For 9 crystals of space group P-4m2, the elastic constant C11 and transverse speed of sound were calculated with MACE-MPA-0 in MACE and are given in the table.

```
crystal,C11 (GPa),transverse speed of sound (km/s)
Co4Ni3Mo,323,3.5
MnCo3Ni3Pt,272,3.1
SiGe3,143,3.1
AlInSbP,96,2.4
TaSiC2,260,2.2
HoGa3Cd2Co,121,2.2
Si3Pb,87,2.2
Cs2K3NaTeO2,31,1.6
AgInTe2,53,1.4
```

A higher transverse speed of sound mostly goes with a higher elastic constant C11 in this table. An exception appears when AlInSbP is compared with TaSiC2. With a transverse speed of sound of 2.4 km/s against 2.2 km/s, AlInSbP has the higher transverse speed of sound, while its elastic constant C11 (96 GPa) is lower than that of TaSiC2 (260 GPa). The mean transverse speed of sound is 2.9 km/s for the 3 crystals that contain cobalt and 2.1 km/s for the others.